We have now calculated the band gap, electron affinity and ionisation energy for 16 films with (11-20) faces that contain phosphorus, using HSE06 in VASP, and the results are collected in the table. All geometries come from an earlier relaxation with PBEsol.

```
crystal	crystal structure	film	band gap (eV)	electron affinity (eV)	ionisation energy (eV)
Zn7Al7As2P5S7(11-20)	–	13 Å, As at the surface	2.535	3.8	6.3
AlBP2(11-20)	R3m	3.5 Å	2.369	3.8	6.1
AlInAsP(11-20)	P3m1	4.1 Å	2.750	3.4	6.1
Zn7Al7Sb2P5S7(11-20)	–	13 Å, Sb at the surface	2.253	3.7	6.0
Ga4InP5(11-20)	R3m	3.9 Å	2.530	3.5	6.0
Al4AsP3(11-20)	R3m	5.9 Å	0.958	5.0	6.0
Al3AsP2(11-20)	P3m1	5.9 Å	0.980	5.0	6.0
Al2AsP(11-20)	R3m	17.8 Å	1.649	4.3	5.9
GaBP2(11-20)	P3m1	5.2 Å	0.655	5.1	5.7
AlGa4As3P2(11-20)	R3m	7.9 Å	1.737	3.9	5.6
In3SbP2(11-20)	P3m1	4.3 Å	2.223	3.3	5.6
GaInAsP(11-20)	R3m	8.1 Å	1.859	3.6	5.5
GaIn2As2P(11-20)	P3m1	6.2 Å	0.981	4.4	5.4
In4SbAsP2(11-20)	–	9 Å, As at the surface	1.534	3.8	5.4
Ga3SbAsP(11-20)	P3m1	8.1 Å	1.478	3.8	5.3
AgBiPI(11-20)	R3m	4.1 Å	1.317	3.6	5.0
```

On the whole, the band gap goes down as the electron affinity goes up, although some crystals may not fit the trend. The trend does not hold for Zn7Al7As2P5S7(11-20) compared with In3SbP2(11-20). With 3.8 eV against 3.3 eV, Zn7Al7As2P5S7(11-20) has the larger electron affinity, but its band gap of 2.535 eV is larger than that of In3SbP2(11-20), which is 2.223 eV. AgBiPI(11-20) and AlBP2(11-20) break the tendency too, since AlBP2(11-20) reaches the larger electron affinity (3.8 eV against 3.6 eV) but ends up with the larger band gap (2.369 eV against 1.317 eV). At the top end of the band gap column is AlInAsP(11-20) (2.750 eV), and at the bottom end is GaBP2(11-20) (0.655 eV).